# Fermi velocities for a set of crystals that contain indium

Listed are 13 crystals that contain indium together with their Fermi velocities. The values were calculated in Elk 10.4.9 with PBEsol. Relaxation of the crystal structures had been carried out beforehand with PBE. The column giving the mean atomic mass follows from the formula and therefore carries no computational uncertainty.

| crystal | structure | mean atomic mass (u) | mean Fermi velocity (×10⁵ m/s) |
|---|---|---|---|
| NaIn | Fd-3m | 68.91 | 7.3 |
| InNi | R-3m | 86.76 | 5.7 |
| Li3In | Cu3Au type | 33.91 | 8.1 |
| AlIn | R-3m | 70.90 | 13.2 |
| AlIn | CsCl type | 70.90 | 14.1 |
| ScIn3 | Cu3Au type | 97.35 | 6.5 |
| InSe | rock salt | 96.90 | 8.2 |
| SrInP | P-6m2 | 77.80 | 5.4 |
| InP | rock salt | 72.90 | 7.3 |
| LiIn2Ir | Heusler | 107.20 | 8.7 |
| InSb | P4/mmm | 118.29 | 9.3 |
| InSb | I-4m2 | 118.29 | 11.9 |
| GaInSbP | R3m | 84.32 | 3.7 |

The Fermi velocity ranges from 3.7 ×10⁵ m/s for GaInSbP to 14.1 ×10⁵ m/s for AlIn (CsCl type). The values of the mean atomic mass and of the Fermi velocity appear largely unrelated in the present selection. Separating the 3 crystals that contain phosphorus from the others gives mean Fermi velocity values of 5.5 ×10⁵ m/s and 9.3 ×10⁵ m/s respectively.